Crystals that contain tungsten compared by formation energy and mean nearest-neighbour distance

For 19 crystals that contain tungsten, the table gives the formation energy and mean nearest-neighbour distance that mBEEF calculations in VASP yield.

| crystal | formation energy (eV/atom) | mean nearest-neighbour distance (Å) |
|---|---|---|
| TaNbW2 (Heusler) | -0.083 | 2.7634 |
| W3PN2 (P-62c) | 0.177 | 2.2413 |
| NbWMo2 (F-43m) | -0.079 | 2.7402 |
| HfNbWC3 (P3m1) | -0.466 | 2.2111 |
| Al2W3Mo3 (R32) | -0.180 | 2.5316 |
| ZrNbWC3 (P3m1) | -0.439 | 2.2208 |
| SrWS4 (I4_1/a) | -1.091 | 2.3415 |
| W6P5N (P-62m) | -0.132 | 2.3592 |
| W2P3 (P-6m2) | -0.303 | 2.3087 |
| IrWO4 (I4_1md) | -1.360 | 1.9567 |
| ZrHf2WN4 (P3m1) | -1.273 | 2.1866 |
| TiAlWC (P-3m1) | -0.397 | 2.2599 |
| HfWO4 (P-42_1m) | -2.712 | 1.9802 |
| WMo3 (Immm) | -0.010 | 2.7133 |
| TaW2Mo (Heusler) | -0.085 | 2.7367 |
| Rh7W (Fm-3m) | -0.130 | 2.6827 |
| Ta3W2 (I4/mmm) | -0.094 | 2.7473 |
| W3P2N (P-62c) | 0.055 | 2.3523 |
| TiNbWC3 (P3m1) | -0.446 | 2.1733 |

The formation energy ranges from -2.712 eV/atom for HfWO4 to 0.177 eV/atom for W3PN2. As a rule, the formation energy is higher where the mean nearest-neighbour distance is larger.

Rh7W runs against this tendency: its mean nearest-neighbour distance is larger than that of W3PN2 (2.6827 Å against 2.2413 Å), yet its formation energy is lower (-0.130 eV/atom against 0.177 eV/atom). Ta3W2 and W3P2N also break the tendency: Ta3W2 has the larger mean nearest-neighbour distance, 2.7473 Å against 2.3523 Å, but its formation energy of -0.094 eV/atom is lower than the 0.055 eV/atom of W3P2N. Splitting the table, we find a mean formation energy of -1.484 eV/atom for the 3 crystals that contain hafnium and of -0.287 eV/atom for all others.